Density and maximum zone-centre phonon frequency without LO shift in a set of crystals of space group Cm

Below you'll find density and maximum zone-centre phonon frequency without LO shift of 11 crystals of space group Cm, as calculated with MACE-MPA-0 in MACE. Keep in mind that the mean atomic mass is simply worked out from the formula.

| crystal | mean atomic mass (u) | density (g/cm³) | max. phonon at Γ, no LO shift (cm⁻¹) |
|---|---|---|---|
| AlGa3O6 | 33.2 | 5.23 | 728.51 |
| HfTiV2O8 | 38.0 | 4.91 | 832.54 |
| Y2ScNbO7 | 38.9 | 3.95 | 823.17 |
| MgZn3Cd2O6 | 45.1 | 5.45 | 511.38 |
| Y2TaSbO8 | 50.7 | 6.23 | 838.98 |
| AlGa7As5N3 | 58.2 | 5.17 | 542.66 |
| ZnSn5O6 | 62.9 | 5.40 | 515.63 |
| V4GeSn3 | 79.1 | 6.75 | 254.73 |
| In3AsP2 | 80.2 | 4.83 | 317.48 |
| La3Al2Ga2Cl | 80.7 | 5.41 | 288.33 |
| GePb3TeSe3 | 132.3 | 7.08 | 159.03 |

Y2TaSbO8 has the highest maximum zone-centre phonon frequency without LO shift here (838.98 cm⁻¹), and GePb3TeSe3 the lowest (159.03 cm⁻¹). In general, a higher mean atomic mass goes with a lower maximum zone-centre phonon frequency without LO shift in this table.

Not every crystal follows the trend. For Y2TaSbO8 the mean atomic mass is 50.7 u, higher than the 33.2 u of AlGa3O6, and still its maximum zone-centre phonon frequency without LO shift (838.98 cm⁻¹) is higher than that of AlGa3O6 (728.51 cm⁻¹). AlGa7As5N3 and MgZn3Cd2O6 break the pattern as well. The mean atomic mass of AlGa7As5N3 is higher, at 58.2 u compared with 45.1 u, but its maximum zone-centre phonon frequency without LO shift (542.66 cm⁻¹) is higher than that of MgZn3Cd2O6 (511.38 cm⁻¹).